Calculated values of volume per atom, minimum optical phonon frequency, Poisson's ratio and transverse speed of sound for crystals that contain selenium

Calculations with PBE, performed in the unnamed plane-wave code, yield the volume per atom, minimum optical phonon frequency, Poisson's ratio and transverse speed of sound of the 12 crystals that contain selenium listed below.

```
crystal,structure,volume per atom (Å³),min. optical phonon at Γ (cm⁻¹),Poisson's ratio,transverse speed of sound (km/s)
Zr4SeS7,R3m,24.355,55,0.2254,2.623
MgCd2Se2S,I-4m2,27.512,49,0.3474,1.909
Ga2HgSe4,I-4,27.121,47,0.2543,1.787
BeCd2Se2S,I-4m2,23.941,47,0.3205,2.157
CdCu3SeS3,Amm2,20.214,40,0.4007,1.708
Mg2Zn3Te3Se2,R3m,28.640,30,0.3066,2.046
MgPb4Te2Se3,R3m,30.234,30,0.2865,1.742
InAgSe2,I-42d,28.950,28,0.3584,1.600
Cd2HgSe2S,I-4m2,28.748,26,0.3531,1.600
Zn2Hg2SeS3,P3m1,24.203,23,0.3332,1.826
Be3Cd3Se5S,P3m1,22.591,23,0.3190,2.169
CsSe2O6,Fd-3m,13.684,-126,0.2011,3.952
```

Crystals with a higher transverse speed of sound tend to have a lower Poisson's ratio. Of BeCd2Se2S and Ga2HgSe4, it is BeCd2Se2S that has the higher transverse speed of sound (2.157 km/s, against 1.787 km/s for Ga2HgSe4). Its Poisson's ratio, however, is higher: 0.3205 against 0.2543. For CdCu3SeS3 and MgPb4Te2Se3, nearly equal values of transverse speed of sound (1.708 km/s, 1.742 km/s) are accompanied by clearly different values of Poisson's ratio (0.4007, 0.2865). Imaginary phonon frequencies are listed as negative values in the table. Where such a value occurs, the structure is unstable in this form. The calculations do not show which of these crystals can actually be prepared. Some have been described only theoretically.